Minimum direct gaps in crystals that contain tin, calculated values

The table lists the minimum direct gaps of 8 crystals that contain tin, calculated with PBEsol in CP2K. Before these calculations, the structures had been relaxed with r2SCAN. Unlike the other columns, the mean atomic mass follows directly from the formula.

| crystal | minimum direct gap (eV) | mean atomic mass (u) |
|---|---|---|
| Si3SnO8 (P3m1) | 3.2 | 27.6 |
| Ca2TiSnO6 (Fm-3m) | 3.1 | 34.3 |
| Na2SrSnS4 (I-42m) | 2.5 | 47.6 |
| Ti2SnPbO6 (Amm2) | 1.5 | 51.8 |
| HfSn3O8 (I-42m) | 1.9 | 55.2 |
| BaHfSn2O7 (Imma) | 2.4 | 60.5 |
| Ba2Sn3PbO9 (P4/mmm) | 1.3 | 65.5 |
| Ba2SnPbO6 (I4/m) | 0.3 | 69.7 |

The minimum direct gap ranges from 0.3 eV for Ba2SnPbO6 to 3.2 eV for Si3SnO8. The mean atomic mass mostly falls as the minimum direct gap rises across the table. One exception is BaHfSn2O7. It has a larger minimum direct gap than Ti2SnPbO6, 2.4 eV against 1.5 eV, but a higher mean atomic mass, 60.5 u against 51.8 u. Averaged over the 3 crystals that contain lead, the minimum direct gap is 1.0 eV, against 2.6 eV for the rest.